The numbers in this table are calculated, not measured: formation energy, density and mean nearest-neighbour distance for 9 crystals of four elements, from PBEsol runs in GPAW 26.7.0. For the mean atomic mass, the formula is all we need, so it isn't a result of the calculations.

```json
[
  {"crystal": "Sr2TiSnO6", "structure": "Pmm2", "formation energy (eV/atom)": -2.76, "density (g/cm³)": 5.75, "mean nearest-neighbour distance (Å)": 2.0969, "mean atomic mass (u)": 44},
  {"crystal": "Y2TaNbO8", "structure": "P-4m2", "formation energy (eV/atom)": -3.20, "density (g/cm³)": 5.53, "mean nearest-neighbour distance (Å)": 2.0073, "mean atomic mass (u)": 48},
  {"crystal": "BaMgSO", "structure": "R3m", "formation energy (eV/atom)": -1.93, "density (g/cm³)": 4.42, "mean nearest-neighbour distance (Å)": 2.5469, "mean atomic mass (u)": 52},
  {"crystal": "Ti2Nb3WN6", "structure": "P3m1", "formation energy (eV/atom)": -1.25, "density (g/cm³)": 8.90, "mean nearest-neighbour distance (Å)": 2.1338, "mean atomic mass (u)": 54},
  {"crystal": "MnMoAsP", "structure": "P3m1", "formation energy (eV/atom)": -0.44, "density (g/cm³)": 7.59, "mean nearest-neighbour distance (Å)": 2.3626, "mean atomic mass (u)": 64},
  {"crystal": "Si4GeSn7C4", "structure": "Cm", "formation energy (eV/atom)": 0.20, "density (g/cm³)": 6.05, "mean nearest-neighbour distance (Å)": 2.2036, "mean atomic mass (u)": 66},
  {"crystal": "Y6ZnInC2", "structure": "P4/mmm", "formation energy (eV/atom)": -0.43, "density (g/cm³)": 5.40, "mean nearest-neighbour distance (Å)": 2.6193, "mean atomic mass (u)": 74},
  {"crystal": "Ba2TaBiO6", "structure": "P4/mmm", "formation energy (eV/atom)": -2.43, "density (g/cm³)": 8.05, "mean nearest-neighbour distance (Å)": 2.2486, "mean atomic mass (u)": 76},
  {"crystal": "TaAu3Te2Se2", "structure": "Cmm2", "formation energy (eV/atom)": -0.25, "density (g/cm³)": 8.61, "mean nearest-neighbour distance (Å)": 2.5718, "mean atomic mass (u)": 148}
]
```

In most cases the crystal with the higher mean atomic mass also has the larger mean nearest-neighbour distance. Not every pair follows it. For Si4GeSn7C4 the mean atomic mass is 66 u and for BaMgSO it is 52 u, but the mean nearest-neighbour distance of Si4GeSn7C4 (2.2036 Å) is smaller than that of BaMgSO (2.5469 Å). The mean nearest-neighbour distance of Y6ZnInC2 is largest in the table at 2.6193 Å, while that of Y2TaNbO8 is smallest at 2.0073 Å.